## The density, birefringence and refractive index of crystals of space group P4mm that contain chlorine from calculation

For 6 crystals of space group P4mm that contain chlorine, the density, birefringence and refractive index given below were calculated with PBEsol in VASP 6.6.1.

| crystal | density (g/cm³) | birefringence, extraordinary less ordinary index | long-wavelength refractive index |
|---|---|---|---|
| CsRbICl | 3.38 | -0.0099 | 1.6 |
| CsKHCl | 2.63 | -0.0396 | 1.6 |
| Ac2BrClO2 | 7.68 | -0.0293 | 2.1 |
| Cs2LiAgCl4 | 3.75 | -0.0337 | 1.7 |
| Ba2BrClF2 | 5.04 | -0.0198 | 1.8 |
| Sr2H2BrCl | 4.06 | 0.0051 | 2.0 |

- Ordered by refractive index, the crystals fall roughly into the same order of density.
- One departure from this trend concerns Sr2H2BrCl and Ba2BrClF2. Although the refractive index of Sr2H2BrCl is higher (2.0 versus 1.8), its density is lower (4.06 g/cm³ versus 5.04 g/cm³).
- Ac2BrClO2 has the highest density in the table, at 7.68 g/cm³, and CsKHCl the lowest, at 2.63 g/cm³.